### Mean nearest-neighbour distance and density of states near the Fermi level, films with (100) faces that contain copper

This table gives 9 films with (100) faces that contain copper with their mean nearest-neighbour distance and density of states near the Fermi level, calculated in the unnamed code with PBE.

| crystal | crystal structure | film | mean nearest-neighbour distance (Å) | DOS within 0.2 eV of the Fermi level (states/eV per atom) |
|---|---|---|---|---|
| Co2Cu(100) | I4/mmm | 3.8 Å | 2.350 | 1.2 |
| ZnCu2PbS4(100) | I-4 | 13.9 Å | 2.311 | 0.7 |
| CuIr3Si2(100) | – | 8 Å, Cu at the surface | 2.426 | 0.6 |
| Al6CuPt2(100) | I4/mmm | 4.2 Å | 2.483 | 0.6 |
| Al4CuRu(100) | P4/nmm | 4.1 Å | 2.441 | 0.6 |
| Al4In2Cu3(100) | – | 9 Å, In at the surface | 2.551 | 0.5 |
| Al4Cu3Ir2(100) | – | 9 Å, Ir at the surface | 2.390 | 0.5 |
| Al5CoCu(100) | – | 9 Å, Cu at the surface | 2.500 | 0.4 |
| Al4Cu3(100) | C2/m | 4.3 Å | 2.584 | 0.4 |

Crystals with a larger mean nearest-neighbour distance mostly have a lower density of states near the Fermi level, with some exceptions. Al6CuPt2(100) and Al4Cu3Ir2(100) go against this: Al6CuPt2(100) has the larger mean nearest-neighbour distance (2.483 Å against 2.390 Å) but the higher density of states near the Fermi level (0.6 states/eV per atom against 0.5 states/eV per atom). The largest mean nearest-neighbour distance belongs to Al4Cu3(100) (2.584 Å), the smallest mean nearest-neighbour distance to ZnCu2PbS4(100) (2.311 Å).